For 19 crystals that contain cadmium the Debye temperature and volume per atom were computed with r2SCAN, using VASP, and the results are listed below.

```
crystal	structure	elastic Debye temperature (K)	volume per atom (Å³)
KCdBi	P4/nmm	142.44	34.0
CdP4	P2_1/c	355.63	20.6
Cd3Se2S	I-4m2	191.67	27.7
CdSn3S4	Pm-3m	283.82	23.3
Cd3Mo	Cu3Au type	299.12	18.7
CdPt3	Cu3Au type	238.09	16.1
CdCuAgSiSe4	I-4	222.29	24.0
CdSnAs2	P-4m2	229.62	28.4
HgCdSe2	R3m	158.95	29.3
SrCd2Bi2	P-3m1	151.38	32.7
Cd2TeSe	Pmn2_1	171.37	32.0
AlCd2AgS4	I-42m	244.95	23.3
BeCdGe2As4	I-4	330.54	22.5
AlCd2AgSe4	I-42m	200.09	26.7
AlCd2AgTe4	I-42m	176.09	32.9
Cd2GeO4	I-42d	233.67	14.5
HgCdTe2	P3m1	144.96	35.5
Mg3CdTe4	P-43m	186.04	34.1
In2CdSnAs4	I-42m	240.81	28.5
```

The highest Debye temperature in the table belongs to CdP4 (355.63 K), and the lowest to KCdBi (142.44 K). If you compare volumes per atom and Debye temperatures, the crystals with the larger volumes per atom mostly have the lower Debye temperatures. The trend does not hold everywhere. CdSn3S4 has a larger volume per atom than Cd2GeO4 (23.3 Å³ vs. 14.5 Å³), and still its Debye temperature (283.82 K) is higher than that of Cd2GeO4 (233.67 K). Another exception shows up when In2CdSnAs4 is compared with CdCuAgSiSe4. The volume per atom of In2CdSnAs4 is larger, 28.5 Å³ against 24.0 Å³, yet its Debye temperature is higher: 240.81 K for In2CdSnAs4 and 222.29 K for CdCuAgSiSe4.